Using the unnamed code and r2SCAN+rVV10, I worked out the elastic constant C12, elastic constant C13 and density of 11 crystals of space group I4/mmm. The results are gathered in the table. The mean atomic mass is not a result of the calculations. I read it off the formula.

```
crystal,C12 (GPa),mean atomic mass (u),C13 (GPa),density (g/cm³)
Ba4TaNbAl2O12,89.1,53,112.44,7.0
Ca4P2O,21.8,34,32.28,2.6
Sr4TaNbAl2O12,115.9,44,106.07,6.0
SrO2,74.8,40,41.65,4.8
BaO2,76.6,56,35.12,5.7
Ca4Sb2O,26.3,60,29.10,3.9
Si,61.2,28,46.48,2.2
Ca4Bi2O,25.4,85,27.00,5.4
TaNbAl2Pb4O12,123.9,67,124.75,9.2
CsAuO,21.3,115,15.67,7.4
Ca4As2O,22.8,47,30.71,3.5
```

The highest elastic constant C12 in the table belongs to TaNbAl2Pb4O12, at 123.9 GPa, and the lowest to CsAuO, at 21.3 GPa. Crystals with a higher elastic constant C13 mostly turn out to have a higher elastic constant C12 as well.

Ca4P2O and Ca4Sb2O break the pattern. With 32.28 GPa, Ca4P2O has the higher elastic constant C13 (against 29.10 GPa for Ca4Sb2O), while its elastic constant C12 of 21.8 GPa is lower than the 26.3 GPa of Ca4Sb2O. The 3 crystals that contain niobium have a mean elastic constant C12 of 109.6 GPa, the others one of 41.3 GPa.